### Data brief: maximum atomic spin moment and maximum gap near the Fermi level of point defects in crystals that contain oxygen

Calculated values of maximum atomic spin moment and maximum gap near the Fermi level are given for 7 point defects in crystals that contain oxygen. The calculations used LDA in CP2K 2026.2. Each structure had first been relaxed with PBE+D3(BJ).

| crystal | crystal structure | defect | max. spin moment of an atom (μB) | max. gap near the Fermi level (eV) |
|---|---|---|---|---|
| CrO3 | Ama2 | Cl-doped, cell of 32 atoms | 0.96 | 1.07 |
| CdH2O2 | P-3m1 | 25% Ag | 0.42 | 0.38 |
| Ge2CO2 | I-4m2 | N-doped, −0.5% biaxial strain in the (001) plane, cell of 25 atoms | 0.87 | 0.78 |
| V2O5 | Pmmn | 5% N | 0.74 | 0.57 |
| AlInO3 | R3m | 4.76% N | 0.49 | 1.61 |
| HgO | Pnma | N-doped, cell of 32 atoms | 0.80 | 0.43 |
| NaBH8O7 | P-1 | H vacancy (site 2 of 8), cell of 33 atoms | 0.57 | 3.31 |

The maximum gap near the Fermi level of the H vacancy in NaBH8O7 is the largest in the table, at 3.31 eV, and that of CdH2O2 with 25% Ag the smallest, at 0.38 eV. In this table the maximum atomic spin moment and the maximum gap near the Fermi level show no clear relation.